Density of states near the Fermi level and maximum shift of a host atom of point defects in crystals that contain carbon

Below are the density of states near the Fermi level and maximum shift of a host atom for 12 point defects in crystals that contain carbon. All values were calculated with PBEsol using the unnamed code.

```
crystal   crystal structure                                                                                      defect  DOS within 0.4 eV of the Fermi level (states/eV per atom)  max. shift of a host atom (Å)
NbVC2                  R-3m                                                                 V vacancy, cell of 27 atoms                                                      0.389                           0.09
Zr3CN                   R-3                                                            C interstitial, cell of 31 atoms                                                      0.507                           0.13
Zr4CN3                 C2/m                                             C-on-N antisite (site 2 of 2), cell of 32 atoms                                                      0.282                           0.03
Hf5C2N3                R-3m                                                            B interstitial, cell of 31 atoms                                                      0.238                           0.49
TaNbCN                 Pmm2                                                            H interstitial, cell of 33 atoms                                                      0.451                           0.05
Hf6C5                  C2/m                                                  Hf vacancy (site 2 of 2), cell of 32 atoms                                                      0.293                           0.13
YC6                P6_3/mmc                                                            C interstitial, cell of 43 atoms                                                      0.202                           0.87
LuRu3C                 Cmmm  Lu-on-Ru antisite (site 1 of 2), +2.4% biaxial strain in the (110) plane, cell of 30 atoms                                                      0.738                           0.16
NbWSi2C4               P3m1                                                                 W vacancy, cell of 31 atoms                                                      0.296                           0.14
Nb4CN2                I-4m2                                                   N vacancy (site 1 of 2), cell of 34 atoms                                                      0.466                           0.04
Nb2GaC             P6_3/mmc                                                         Ga-on-Nb antisite, cell of 32 atoms                                                      0.393                           0.05
Hf3GaC                 Cmcm                                                           Hf interstitial, cell of 31 atoms                                                      0.517                           0.81
```

No clear connection between density of states near the Fermi level and maximum shift of a host atom appears among the crystals listed. Similar density of states near the Fermi level does not mean similar maximum shift of a host atom. For the C interstitial in Zr3CN and the Hf interstitial in Hf3GaC the density of states near the Fermi level is 0.507 states/eV per atom and 0.517 states/eV per atom, the maximum shift of a host atom 0.13 Å and 0.81 Å.